The table below holds the maximum shift of a host atom and defect formation energy of 16 point defects in crystals that contain silicon. All values were calculated with PBE in VASP.

| crystal | crystal structure | defect | max. shift of a host atom (Å) | defect formation energy (eV) |
|---|---|---|---|---|
| K6Si2O7 | P2_1/c | O vacancy (site 4 of 4), cell of 29 atoms | 0.111 | 5.662 |
| ZrTiSi2 | Pmc2_1 | Si vacancy (next to 2 Si, 3 Ti and 4 Zr), cell of 31 atoms | 0.105 | 2.597 |
| Si13Ge | R3m | Si vacancy (site 10 of 13), cell of 41 atoms | 0.558 | 3.470 |
| Si3GeSnC3 | P3m1 | Sn interstitial, cell of 33 atoms | 3.445 | 3.935 |
| Ru5Si3 | Pbam | Ru vacancy (next to 8 Ru and 6 Si), cell of 31 atoms | 0.159 | 1.252 |
| SiC | NiAs type | Si vacancy, cell of 47 atoms | 0.540 | 1.646 |
| Si | Ia-3 | N interstitial, cell of 33 atoms | 0.773 | 0.063 |
| Si4Sn | Cm | Sn interstitial, cell of 31 atoms | 2.547 | 3.193 |
| RuSi | CsCl type | Si-on-Ru antisite, cell of 32 atoms | 0.045 | 2.885 |
| ZnAu2SiO4 | P-3m1 | O vacancy (3-fold site), cell of 31 atoms | 0.034 | 6.127 |
| Co3NiSi8 | Pm-3m | Ni-on-Co antisite, cell of 24 atoms | 0.027 | 0.199 |
| ZrTiSi4 | F222 | Si vacancy (next to 9 Si, 2 Ti and 3 Zr), cell of 35 atoms | 0.093 | 2.313 |
| Si3Ge2SnN8 | Pm | N vacancy (site 8 of 8), cell of 27 atoms | 0.043 | 5.066 |
| TaW3Si8 | Pmmm | Si vacancy (next to 5 Si, 1 Ta and 4 W), cell of 23 atoms | 0.141 | 2.652 |
| Si3Ge3N8 | P-6 | N-on-Si antisite, cell of 28 atoms | 0.334 | 9.791 |
| TaW2MoSi8 | P2/m | B interstitial, cell of 25 atoms | 0.261 | 1.502 |

No evident pattern links the defect formation energy to the maximum shift of a host atom among these crystals. The defects carry no charge, and their energies assume exchange of atoms with the pure elements.